Calculated minimum direct gaps of crystals that contain magnesium

Here we compare 20 crystals that contain magnesium in terms of their minimum direct gaps. The values were computed with HSE06, using VASP. The crystal structures had been relaxed beforehand with PBEsol. The mean atomic mass column needs no calculation, since it is fixed by the formula of each crystal.

| crystal | structure | mean atomic mass (u) | minimum direct gap (eV) |
|---|---|---|---|
| MgHg2Te2Se | Imm2 | 126.6 | 0.7 |
| MgCdTe2 | P-4m2 | 98.0 | 2.3 |
| MgHgSe2 | P6_3mc | 95.7 | 1.1 |
| MgHg2SeS2 | I-4m2 | 94.8 | 1.2 |
| Mg2Cd3Hg3O8 | Pm | 69.7 | 0.9 |
| Mg3Zn3Se5S | P3m1 | 58.0 | 2.9 |
| MgZn3TeS3 | P3m1 | 55.5 | 1.4 |
| MgSe | wurtzite | 51.6 | 3.7 |
| MgZnAsF | P-6m2 | 45.9 | 0.8 |
| Mg2SeS | Pmmn | 39.9 | 2.9 |
| Mg2SeS | P3m1 | 39.9 | 3.9 |
| BaMgZrTiO6 | F-43m | 39.7 | 2.8 |
| Mg2ZnSnO4 | I4mm | 37.1 | 3.5 |
| LiMgAs | half-Heusler | 35.4 | 2.5 |
| MgZn2O3 | I-4m2 | 33.8 | 3.2 |
| MgAl2S4 | spinel | 29.5 | 3.5 |
| Mg2Ni3O8 | P6_3mc | 27.1 | 2.2 |
| MgSc2O4 | R3m | 25.5 | 5.1 |
| LiMgP | half-Heusler | 20.7 | 3.4 |
| SrMgFeH6 | F-43m | 19.3 | 4.0 |

As a rule, crystals with a larger minimum direct gap tend to have a lower mean atomic mass, though the tendency is not strict. Compare MgSe with Mg2Ni3O8. Although MgSe has the larger minimum direct gap (3.7 eV versus 2.2 eV), its mean atomic mass of 51.6 u is higher than that of Mg2Ni3O8, which is 27.1 u. Of the crystals in the table, MgSc2O4 has the largest minimum direct gap, at 5.1 eV, and MgHg2Te2Se the smallest, at 0.7 eV. For the 4 crystals that contain mercury, the minimum direct gap averages 1.0 eV. The other crystals in the table average 3.0 eV.